The lattice parameter a and formation energy of crystals of space group Pm

Below are the lattice parameter a and formation energy of 13 crystals of space group Pm. None of these numbers comes from experiment. They were all calculated in SIESTA 5.4.2 at the PBE+D3(BJ) level.

| crystal | a (Å) | formation energy (eV/atom) |
|---|---|---|
| In4As3P | 7.072 | -0.1887 |
| Si2GeSn3N8 | 8.365 | -0.2846 |
| Ga4As3P | 6.580 | -0.3288 |
| CdHg5S6 | 7.244 | -0.4200 |
| ZnHg5S6 | 7.158 | -0.4342 |
| Al4As3P | 6.549 | -0.4665 |
| Mg2Hg2Te3Se | 7.714 | -0.5037 |
| Al8As3P5 | 6.445 | -0.5179 |
| Mg2Zn2Te3Se | 7.470 | -0.5648 |
| Zn5Hg3S8 | 6.847 | -0.7571 |
| Zn5Cd2HgS8 | 6.843 | -0.8302 |
| CsRb3As4O8 | 7.312 | -1.5222 |
| Cs3RbAs4O8 | 7.470 | -1.5254 |

Look at the lattice parameter a and formation energy columns side by side. No clear trend appears in this set. The mean lattice parameter a is 6.662 Å for the 4 crystals that contain phosphorus. It is 7.380 Å for the others in the table.